The table lists the lattice parameter c, band gap and mean nearest-neighbour distance of 7 crystals with the wurtzite structure that contain arsenic. All values were calculated with r2SCAN in VASP 6.6.1.

| crystal | c (Å) | band gap (eV) | mean nearest-neighbour distance (Å) |
|---|---|---|---|
| NbAs | 8.0823 | 0.000 | 2.505 |
| RuAs | 6.3877 | 0.000 | 2.351 |
| TaAs | 9.2266 | 0.000 | 2.604 |
| WAs | 8.6805 | 0.000 | 2.514 |
| GaAs | 6.5876 | 0.944 | 2.451 |
| BAs | 5.5786 | 1.330 | 2.067 |
| AlAs | 6.5868 | 2.114 | 2.455 |

In most cases, where the lattice parameter c is larger, the mean nearest-neighbour distance is larger. Not all pairs follow the trend. GaAs has a larger lattice parameter c than AlAs (6.5876 Å vs. 6.5868 Å). Its mean nearest-neighbour distance is smaller, though: 2.451 Å vs. 2.455 Å. One element changes down a group: BAs 2.067 Å, AlAs 2.455 Å, GaAs 2.451 Å. The mean nearest-neighbour distance does not move in one direction throughout. The mean nearest-neighbour distance spans from 2.067 Å for BAs to 2.604 Å for TaAs.